Calculated formation energy and volume per atom for crystals of space group P3m1 that contain nitrogen

In this exercise we look at 10 crystals of space group P3m1 that contain nitrogen. For each one, the formation energy and volume per atom were calculated with PBE, using VASP 6.6.1.

| crystal | formation energy (eV/atom) | volume per atom (Å³) |
|---|---|---|
| HfMoN2 | -0.84 | 11.03 |
| InB2PN2 | -0.04 | 11.28 |
| Ta2W4CN5 | -0.38 | 10.54 |
| ZrHf4NbN6 | -1.64 | 11.60 |
| ZrHf2C2N | -1.30 | 12.44 |
| Ti8Al2C3N3 | -1.16 | 11.76 |
| Ga2In3SbN6 | 0.14 | 15.12 |
| AlGa2P2N | -0.39 | 17.30 |
| NbSiN2 | -0.71 | 11.13 |
| AlGa4AsN6 | -0.33 | 12.25 |

- Plotting formation energy against volume per atom for this table would show a scatter without a clear trend.
- If we pick out the 3 crystals that contain gallium, their mean volume per atom is 14.89 Å³, compared with 11.40 Å³ for the remaining ones.
- A useful pair to look at is ZrHf2C2N and AlGa4AsN6. With a volume per atom of 12.44 Å³ and 12.25 Å³ they are close, yet the formation energy is -1.30 eV/atom for ZrHf2C2N and -0.33 eV/atom for AlGa4AsN6.
- Reading down the volume per atom column, AlGa2P2N has the largest value at 17.30 Å³, and Ta2W4CN5 has the smallest at 10.54 Å³.

As a rule, PBE slightly overestimates volumes and therefore slightly underestimates densities.